Effective hole mass, band gap and effective electron mass of crystals of four elements, calculated values

The table lists the effective hole mass, band gap and effective electron mass of 7 crystals of four elements, calculated with TPSS in VASP. The structures used here are those obtained from an earlier relaxation with r2SCAN. The mean atomic mass column follows from the formulas and is not an outcome of the calculations.

| crystal | structure | mean atomic mass (u) | hole mass (mₑ) | band gap (eV) | electron mass (mₑ) |
|---|---|---|---|---|---|
| CdSi2SnO6 | C2/c | 38 | 1.4 | 3.08 | 1.740 |
| KScSn2O6 | Amm2 | 42 | 1.5 | 1.54 | 0.239 |
| Ca2NbBiO6 | I4/m | 48 | 0.5 | 2.11 | 0.645 |
| Al5InSbAs5 | Pm | 62 | 0.2 | 1.03 | 0.194 |
| Ge4SnTe2S3 | R3m | 76 | 0.4 | 0.36 | 0.279 |
| Al5InSb5As | Pm | 78 | 0.2 | 0.85 | 0.102 |
| Mg3Be2CdTe6 | Cm | 81 | 0.4 | 2.38 | 0.184 |

The table shows mean atomic mass and effective hole mass moving in opposite directions: where the mean atomic mass is higher, the effective hole mass is mostly smaller. The tendency does not hold for Mg3Be2CdTe6 compared with Al5InSbAs5. Although the mean atomic mass of Mg3Be2CdTe6 is higher, 81 u as opposed to 62 u, its effective hole mass of 0.4 mₑ is larger than the 0.2 mₑ of Al5InSbAs5. For the 3 crystals that contain oxygen, the effective hole mass averages 1.1 mₑ. The remaining crystals average 0.3 mₑ. These results do not indicate whether each crystal can actually be prepared. Some of the crystals exist only in calculations.